For this exercise we computed the mean nearest-neighbour distance and density of 16 crystals that contain antimony with PBEsol, using VASP 6.6.1, and collected the results in the following table. Unlike the other columns, the mean atomic mass was not calculated but simply follows from the formula of each crystal.

| crystal | structure | mean nearest-neighbour distance (Å) | mean atomic mass (u) | density (g/cm³) |
|---|---|---|---|---|
| TlSb2 | P6/mmm | 3.17 | 149.3 | 8.963 |
| SrInCdSb2 | P3m1 | 3.00 | 111.7 | 6.027 |
| YAuSb2 | P4/nmm | 2.98 | 132.3 | 9.445 |
| Y4Sb2AsP | P2/m | 2.90 | 88.1 | 5.720 |
| Hg2BiSbAs2 | Pc | 2.83 | 147.0 | 9.067 |
| AlTlSb2 | P-4m2 | 2.73 | 118.7 | 6.013 |
| Al4GaIn5Sb10 | Pm | 2.70 | 98.5 | 5.142 |
| Ga3InSb4 | P3m1 | 2.67 | 101.4 | 5.603 |
| Al2Ga5InSb8 | Cm | 2.66 | 93.2 | 5.254 |
| Al3Ga4Sb7 | R3m | 2.65 | 86.6 | 4.972 |
| GaCdSbSe | R3m | 2.56 | 95.7 | 5.602 |
| Al7SbAs6 | I-4m2 | 2.48 | 54.3 | 3.792 |
| Al5Sb2P3 | Cm | 2.43 | 47.1 | 3.314 |
| Al2Ga3Sb2P3 | R3m | 2.42 | 60.0 | 4.230 |
| Ga3Sb2N | Cc | 2.19 | 77.8 | 6.099 |
| SnSb2O6 | R3 | 2.04 | 50.9 | 5.617 |

The density is highest for YAuSb2, at 9.445 g/cm³, and lowest for Al5Sb2P3, at 3.314 g/cm³. As a rule, though not without exceptions, the crystals whose density is higher are also those whose mean atomic mass is higher.

Contrary to this tendency, Ga3Sb2N has a higher density than Al4GaIn5Sb10 (6.099 g/cm³ against 5.142 g/cm³), while its mean atomic mass is lower (77.8 u against 98.5 u). Why is Al4GaIn5Sb10 less dense than Ga3Sb2N despite its heavier atoms? Its atoms each take up 31.8 Å³, whereas those of Ga3Sb2N need only 21.2 Å³, and since density equals mean atomic mass over volume per atom, that is what decides the comparison. Likewise, the mean atomic mass of SnSb2O6, 50.9 u, is lower than that of Al3Ga4Sb7, 86.6 u, even though the density of SnSb2O6 is higher (5.617 g/cm³ versus 4.972 g/cm³). For Al3Ga4Sb7, the heavier atoms are outweighed by the room they take up, with a volume per atom of 28.9 Å³ against 15.1 Å³ for SnSb2O6. Dividing mass by volume per atom then gives Al3Ga4Sb7 the lower density. With densities of 5.602 g/cm³ and 5.617 g/cm³, GaCdSbSe and SnSb2O6 are practically alike in this respect, but their mean atomic masses of 95.7 u and 50.9 u are clearly apart.